## Computed formation energy, volume per atom and density of crystals of space group Pnma that contain silicon

This record gives calculated formation energy, volume per atom and density for 11 crystals of space group Pnma that contain silicon. The calculations were run in UPET 0.3.1 with PET-OMat-S. The mean atomic mass column was taken from the formula, not from the calculations.

\begin{tabular}{lrrrr}
\hline
crystal & formation energy (eV/atom) & mean atomic mass (u) & volume per atom (Å³) & density (g/cm³) \\
\hline
Co2Si & -0.4602 & 49 & 10.65 & 7.584 \\
MnCoSi & -0.4736 & 47 & 11.94 & 6.582 \\
NiSi & -0.4779 & 43 & 12.12 & 5.944 \\
ZrSi & -0.9385 & 60 & 17.72 & 5.590 \\
HfSi & -0.8115 & 103 & 17.18 & 9.986 \\
HfPdSi & -0.9363 & 104 & 16.27 & 10.650 \\
ScNiSi & -0.8809 & 44 & 14.90 & 4.893 \\
Pt2Si & -0.6258 & 139 & 15.00 & 15.434 \\
PtSi & -0.6662 & 112 & 15.31 & 12.102 \\
PdSi & -0.5254 & 67 & 15.05 & 7.420 \\
PtWSi & -0.2820 & 136 & 14.75 & 15.269 \\
\hline
\end{tabular}

In most cases, the crystals with the higher mean atomic mass also showed the higher density. ZrSi and MnCoSi went against this trend. ZrSi had the higher mean atomic mass of the two (60 u against 47 u), yet its density was lower: 5.590 g/cm³ against 6.582 g/cm³.

ZrSi was the less dense of the two even though its atoms were heavier. Each atom took up more room, 17.72 Å³ against 11.94 Å³ for MnCoSi, and since density is mean atomic mass over volume per atom, this accounted for the difference. The 3 crystals that contain platinum had a mean density of 14.268 g/cm³, the others one of 7.331 g/cm³. The density ranged from 4.893 g/cm³ for ScNiSi to 15.434 g/cm³ for Pt2Si. In the series NiSi 5.944 g/cm³, PdSi 7.420 g/cm³, PtSi 12.102 g/cm³, where one element moved down a group, the density rose at each step.